**Mean nearest-neighbour distance and density for a set of crystals that contain oxygen**

For 14 crystals that contain oxygen, we calculated mean nearest-neighbour distance and density with PET-MAD-S 1.6, using UPET. The results are given in the following table. Unlike the other columns, the mean atomic mass is taken from the formula and not from the calculations.

| crystal | mean atomic mass (u) | mean nearest-neighbour distance (Å) | density (g/cm³) |
|---|---|---|---|
| ZnSO4 (Pnma) | 26.9 | 1.560 | 3.91 |
| Ca2GeO4 (I4/mmm) | 31.0 | 1.984 | 4.40 |
| MgGeO3 (C2/c) | 29.0 | 1.798 | 4.43 |
| RbAgO (I4/mmm) | 69.8 | 2.305 | 4.76 |
| BaO2 (Pa-3) | 56.4 | 1.893 | 4.91 |
| Na2WO4 (spinel) | 42.0 | 1.953 | 5.23 |
| Zn2CdO3 (Cmc2_1) | 48.5 | 1.997 | 6.15 |
| Li2Co3BiO8 (R-3m) | 37.7 | 1.929 | 6.20 |
| ScInAg2O4 (P-3m1) | 54.9 | 2.098 | 6.40 |
| BaTi2PbO6 (Imm2) | 53.6 | 2.014 | 6.96 |
| RbLiTa2O6 (Amm2) | 55.0 | 2.009 | 7.15 |
| SrHfTiPbO6 (Pmm2) | 61.7 | 2.061 | 7.71 |
| Zr3Hf2O10 (R-3m) | 52.7 | 2.191 | 8.06 |
| Hf3TiO8 (Pmm2) | 59.3 | 1.986 | 9.04 |

- There is a general tendency for the mean nearest-neighbour distance to be larger in crystals whose mean atomic mass is higher.
- Not every pair follows the rule. For BaO2 the mean atomic mass is 56.4 u and for Zn2CdO3 it is 48.5 u, yet the mean nearest-neighbour distance of BaO2 (1.893 Å) is smaller than that of Zn2CdO3 (1.997 Å).
- The largest mean nearest-neighbour distance in the table belongs to RbAgO, at 2.305 Å, and the smallest to ZnSO4, at 1.560 Å.